# Films with (110) faces and their calculated minimum direct gap and ionisation energy

The following table reports calculated values of the minimum direct gap and ionisation energy for 9 films with (110) faces, obtained at the HSE06 level in VASP 6.6.1. All crystals were first relaxed at the PBE level, and these structures were then used throughout.

```
crystal,crystal structure,film,minimum direct gap (eV),ionisation energy (eV)
LiCdAs(110),half-Heusler,8.9 Å,1.2,4.6
Ba2Te3(110),I4_1md,9.4 Å,1.6,4.8
InAs(110),zinc blende,6.5 Å,1.4,5.3
MgZnO2(110),P4/mmm,4.3 Å,4.0,5.6
InCuSe2(110),I-42d,8.3 Å,1.5,5.7
CdSe(110),zinc blende,13.1 Å,2.0,6.3
NaBr(110),rock salt,6.4 Å,4.5,6.7
Ge2N2O(110),Imm2,8.8 Å,3.1,7.7
BiVO4(110),I4_1/amd,5.2 Å,4.7,8.8
```

On the whole, the ionisation energy and the minimum direct gap rise together: where the ionisation energy is higher, the minimum direct gap is usually larger too. One pair that goes against it is CdSe(110) and MgZnO2(110). Although CdSe(110) has the higher ionisation energy, 6.3 eV compared with 5.6 eV, its minimum direct gap of 2.0 eV is smaller than the 4.0 eV of MgZnO2(110).